Computed elastic constant C12, Poisson's ratio and electron mean free path at 300 K for a set of crystals of space group F-43m

We calculated the elastic constant C12, Poisson's ratio and electron mean free path at 300 K of 10 crystals of space group F-43m with PBEsol, using the unnamed code, and collect the results in the table below. Whether all of these crystals can actually be made is not something these calculations can show, and some are known only on paper.

| crystal | C12 (GPa) | Poisson's ratio | electron mean free path at 300 K (nm) |
|---|---|---|---|
| HfTaAl4 | 67.98 | 0.2207 | 8.7 |
| BaSrTiNbO6 | 102.53 | 0.2592 | 14.6 |
| TiVIrMo | 142.69 | 0.2923 | 17.9 |
| NbWMo2 | 164.63 | 0.3074 | 14.7 |
| TiNbRhMo | 135.17 | 0.3112 | 10.7 |
| TiNbRuMo | 138.67 | 0.3127 | 6.1 |
| TaVRuW | 173.55 | 0.3235 | 13.7 |
| TiNiWMo | 198.85 | 0.3530 | 1.5 |
| TiAlCuIr | 180.78 | 0.3661 | 1.7 |
| TiCu4Ru | 135.87 | 0.3718 | 2.6 |

Among the crystals considered, TiCu4Ru has the highest Poisson's ratio (0.3718), whereas HfTaAl4 has the lowest Poisson's ratio (0.2207). For the majority of entries, a crystal whose Poisson's ratio is higher than that of another has a shorter electron mean free path at 300 K.

Comparing NbWMo2 and HfTaAl4 shows a deviation from this behaviour, since NbWMo2 combines a higher Poisson's ratio (0.3074 against 0.2207) with an electron mean free path at 300 K that is longer (14.7 nm against 8.7 nm). The Poisson's ratio of NbWMo2 (0.3074) is close to that of TiNbRuMo (0.3127), while the electron mean free path at 300 K of NbWMo2 (14.7 nm) departs clearly from that of TiNbRuMo (6.1 nm).